For 17 point defects in crystals that contain cobalt, the defect formation energy and density of states near the Fermi level given below were computed with CP2K at the PBE level.

```
crystal     crystal structure                                                                          defect  defect formation energy (eV)  DOS within 0.4 eV of the Fermi level (states/eV per atom)
HfCoNiSi2               I-4m2                                                    Hf vacancy, cell of 24 atoms                           4.0                                                      0.661
Co3PtSi3Ge                 R3                                             Co-on-Pt antisite, cell of 32 atoms                          -0.5                                                      0.406
YCoIrSi2                I-4m2                                                H interstitial, cell of 26 atoms                           0.3                                                      0.444
TiCo2             cubic Laves                                             Ti-on-Co antisite, cell of 24 atoms                           0.9                                                      1.405
CoAgAs4                P2_1/c                                                    Ag vacancy, cell of 23 atoms                          -0.3                                                      0.387
CoSi2                  I4/mmm      Co interstitial, −1.2% biaxial strain in the (001) plane, cell of 25 atoms                           1.0                                                      0.354
TaNbCo6                P4/mmm                                             Nb-on-Ta antisite, cell of 32 atoms                           0.4                                                      1.061
Al8CoCuRu2             P4/mmm                                             Cu-on-Al antisite, cell of 24 atoms                           0.6                                                      0.387
TiCoSi                  P-62m                            Si vacancy (next to 3 Co and 6 Ti), cell of 26 atoms                           3.3                                                      0.709
Co3NiSi4                   R3                                                    Ni vacancy, cell of 31 atoms                           1.1                                                      0.366
CoCuSi4                  R-3m                              Cu-on-Si antisite (10-fold site), cell of 24 atoms                           0.4                                                      0.339
ZrCo2Si2                 Fmmm             Si vacancy, −1% biaxial strain in the (110) plane, cell of 24 atoms                           3.4                                                      0.723
Co2NiSi6                P-3m1                                     Si vacancy (next to 4 Co), cell of 35 atoms                           2.3                                                      0.310
YGa5Co                 P4/mmm                                                     Y vacancy, cell of 27 atoms                           2.8                                                      0.393
CoAuSi4                  C2/m  Si-on-Au antisite, −0.8% biaxial strain in the (10-10) plane, cell of 24 atoms                           0.5                                                      0.322
CoNiSi4                  R-3m                                      Si vacancy (4-fold site), cell of 23 atoms                           1.9                                                      0.331
Al2CoRu               Heusler                                             Al-on-Co antisite, cell of 32 atoms                           0.6                                                      0.337
```

No consistent trend connects the density of states near the Fermi level with the defect formation energy in the present data. The defect formation energy ranges from -0.5 eV for the Co-on-Pt antisite in Co3PtSi3Ge to 4.0 eV for the Hf vacancy in HfCoNiSi2. All defects are neutral, and their energies refer to the exchange of atoms with the pure elements.